For each of 11 crystals of space group Cmcm, the table lists the maximum zone-centre phonon frequency without LO shift, lattice parameter b, density of states near the Fermi level and Fermi velocity. These are computed values, obtained with PBEsol as implemented in the unnamed plane-wave code.

| crystal | max. phonon at Γ, no LO shift (cm⁻¹) | b (Å) | DOS within 0.2 eV of the Fermi level (states/eV per atom) | mean Fermi velocity (×10⁵ m/s) |
|---|---|---|---|---|
| CoRu | 341.96 | 9.335 | 1.26 | 2.57 |
| LaSi | 331.75 | 11.172 | 0.84 | 3.29 |
| ThAu | 133.53 | 11.695 | 1.04 | 3.31 |
| ThAl | 350.08 | 11.330 | 1.01 | 3.50 |
| LaAu | 122.96 | 11.387 | 0.71 | 4.30 |
| VC | 611.99 | 7.542 | 0.51 | 4.64 |
| LuSi | 371.88 | 10.157 | 0.46 | 5.11 |
| MoB | 702.22 | 8.461 | 0.44 | 5.86 |
| AlNi | 409.20 | 9.205 | 0.42 | 6.12 |
| NiP | 310.77 | 9.385 | 0.41 | 6.58 |
| TaB | 610.14 | 8.647 | 0.21 | 6.68 |

In most cases, the crystals with a higher density of states near the Fermi level are those with a lower Fermi velocity. The tendency does not hold for ThAu and LaSi. With 1.04 states/eV per atom against 0.84 states/eV per atom, ThAu has the higher density of states near the Fermi level, but with 3.31 ×10⁵ m/s against 3.29 ×10⁵ m/s, its Fermi velocity is higher. The Fermi velocity ranges from 2.57 ×10⁵ m/s for CoRu to 6.68 ×10⁵ m/s for TaB.